For 6 films with (110) faces, we calculated the ionisation energy and electron affinity with PW91, using PySCF 2.15.1, and collect the results here. Before these calculations, the crystal structures were relaxed with PBEsol.

| crystal | crystal structure | film | ionisation energy (eV) | electron affinity (eV) |
|---|---|---|---|---|
| ZnSnAs2(110) | I-42d | 6.2 Å | 4.793 | 4.7 |
| BN(110) | zinc blende | 6.4 Å | 6.648 | 4.4 |
| TiPtGe(110) | half-Heusler | 10.5 Å | 4.300 | 4.2 |
| SnS(110) | rock salt | 8.1 Å | 4.627 | 3.7 |
| HgTe(110) | zinc blende | 6.9 Å | 4.822 | 4.0 |
| CdS(110) | zinc blende | 6.2 Å | 5.893 | 4.0 |

No clear link between electron affinity and ionisation energy appears in these data.